**Calculated values of density of states near the Fermi level and work function across films with (110) faces**

This table summarises the density of states near the Fermi level and work function of 9 films with (110) faces. Each value comes from an r2SCAN calculation run in GPAW. These calculations start from structures that had already been relaxed with PBEsol.

```
crystal	crystal structure	film	DOS within 0.2 eV of the Fermi level (states/eV per atom)	work function (eV)
Al2GaCo3(110)	P4/mmm	6.0 Å	0.783	4.892
W(110)	bcc	6.7 Å	0.780	4.881
Al2NiRu(110)	P4/mmm	12.6 Å	0.443	4.853
TiAlCoRh(110)	P4mm	6.4 Å	0.527	4.753
Mo(110)	bcc	6.6 Å	0.902	4.712
BeAlB(110)	half-Heusler	8.7 Å	0.094	4.601
Rh(110)	fcc	8.0 Å	1.482	4.401
Ti4CuAg(110)	P4/mmm	6.2 Å	1.600	3.993
BaHg(110)	CsCl type	14.4 Å	0.758	2.521
```

- Al2GaCo3(110) tops the table for work function with 4.892 eV, while BaHg(110) comes last with 2.521 eV.
- In this table, the density of states near the Fermi level and the work function show no clear relationship.
- The 4 crystals that contain aluminium have a mean work function of 4.775 eV, compared with 4.102 eV for the rest.